Table of volume per atom, minimum optical phonon frequency and formation energy for crystals of space group Pmm2

Listed below are 9 crystals of space group Pmm2. Their volume per atom, minimum optical phonon frequency and formation energy were calculated in UPET with PET-OMat-S. The mean atomic mass is not calculated but taken from the formula.

| crystal | mean atomic mass (u) | volume per atom (Å³) | min. optical phonon at Γ (cm⁻¹) | formation energy (eV/atom) |
|---|---|---|---|---|
| Ti2NbAl5 | 40.4 | 16.14 | 161.1 | -0.400 |
| Ta3VP4 | 89.7 | 15.34 | 115.2 | -0.864 |
| Ti3WSi4 | 55.0 | 14.89 | 121.7 | -0.394 |
| Al6AsP5 | 32.6 | 21.30 | 81.8 | -0.601 |
| MnFeNiPd | 69.0 | 13.08 | 133.1 | -0.046 |
| V3Al2Mo3 | 61.8 | 14.71 | 102.8 | -0.136 |
| NiPdGe2 | 77.6 | 14.73 | 97.6 | -0.265 |
| Zn3Ga2Pt3 | 115.1 | 15.29 | 34.1 | -0.368 |
| Ta5NbPtIr | 173.1 | 17.37 | 82.3 | -0.459 |

Crystals with a larger volume per atom mostly have a lower formation energy. Ta5NbPtIr and Ta3VP4 go against this. Ta5NbPtIr has the larger volume per atom (17.37 Å³ against 15.34 Å³) but a higher formation energy (-0.459 eV/atom against -0.864 eV/atom). Al6AsP5 tops the table in volume per atom with 21.30 Å³, and MnFeNiPd comes last with 13.08 Å³. The 3 crystals that contain aluminium have a mean volume per atom of 17.38 Å³, the others 15.12 Å³. Ta3VP4 and Zn3Ga2Pt3 have nearly the same volume per atom (15.34 Å³, 15.29 Å³) but clearly different formation energy (-0.864 eV/atom, -0.368 eV/atom).